# Formation energy and density of states near the Fermi level for a set of crystals of space group P4mm

For 13 crystals of space group P4mm, the table gives the formation energy and density of states near the Fermi level as obtained from PBE calculations carried out with CP2K. No calculation enters the mean atomic mass. It follows from the formula of each crystal.

```json
[
  {"crystal": "Hf2Ge2TeO", "formation energy (eV/atom)": -0.86, "DOS within 0.2 eV of the Fermi level (states/eV per atom)": 0.15, "mean atomic mass (u)": 107.6},
  {"crystal": "Ti3Ta2CuRu4", "formation energy (eV/atom)": -0.48, "DOS within 0.2 eV of the Fermi level (states/eV per atom)": 0.47, "mean atomic mass (u)": 97.3},
  {"crystal": "Cu2Ru2SbAs", "formation energy (eV/atom)": 0.02, "DOS within 0.2 eV of the Fermi level (states/eV per atom)": 0.42, "mean atomic mass (u)": 87.7},
  {"crystal": "Mo2Si3Ge", "formation energy (eV/atom)": -0.33, "DOS within 0.2 eV of the Fermi level (states/eV per atom)": 0.12, "mean atomic mass (u)": 58.1},
  {"crystal": "MgHfOs2C4", "formation energy (eV/atom)": 0.41, "DOS within 0.2 eV of the Fermi level (states/eV per atom)": 0.51, "mean atomic mass (u)": 78.9},
  {"crystal": "TaW2Mo", "formation energy (eV/atom)": -0.11, "DOS within 0.2 eV of the Fermi level (states/eV per atom)": 0.42, "mean atomic mass (u)": 161.1},
  {"crystal": "TiMoGe2", "formation energy (eV/atom)": -0.25, "DOS within 0.2 eV of the Fermi level (states/eV per atom)": 0.50, "mean atomic mass (u)": 72.3},
  {"crystal": "MnCr3AlGa", "formation energy (eV/atom)": -0.07, "DOS within 0.2 eV of the Fermi level (states/eV per atom)": 0.71, "mean atomic mass (u)": 51.3},
  {"crystal": "SrTiRuPbO6", "formation energy (eV/atom)": -2.05, "DOS within 0.2 eV of the Fermi level (states/eV per atom)": 0.37, "mean atomic mass (u)": 54.0},
  {"crystal": "BaPd2AsP", "formation energy (eV/atom)": -0.74, "DOS within 0.2 eV of the Fermi level (states/eV per atom)": 0.37, "mean atomic mass (u)": 91.2},
  {"crystal": "ZrHf3C2N2", "formation energy (eV/atom)": -1.50, "DOS within 0.2 eV of the Fermi level (states/eV per atom)": 0.20, "mean atomic mass (u)": 84.8},
  {"crystal": "Al3NiCuIr", "formation energy (eV/atom)": -0.59, "DOS within 0.2 eV of the Fermi level (states/eV per atom)": 0.24, "mean atomic mass (u)": 65.9},
  {"crystal": "MnCr3GaIn", "formation energy (eV/atom)": 0.16, "DOS within 0.2 eV of the Fermi level (states/eV per atom)": 0.86, "mean atomic mass (u)": 65.9}
]
```

- There is a general tendency in the table for the formation energy to be higher when the density of states near the Fermi level is higher.
- An exception is found in SrTiRuPbO6 and Mo2Si3Ge, where the crystal with the higher density of states near the Fermi level, SrTiRuPbO6 (0.37 states/eV per atom against 0.12 states/eV per atom), has the lower formation energy, −2.05 eV/atom against −0.33 eV/atom.
- Of the crystals listed, MgHfOs2C4 has the highest formation energy, 0.41 eV/atom, and SrTiRuPbO6 the lowest, −2.05 eV/atom.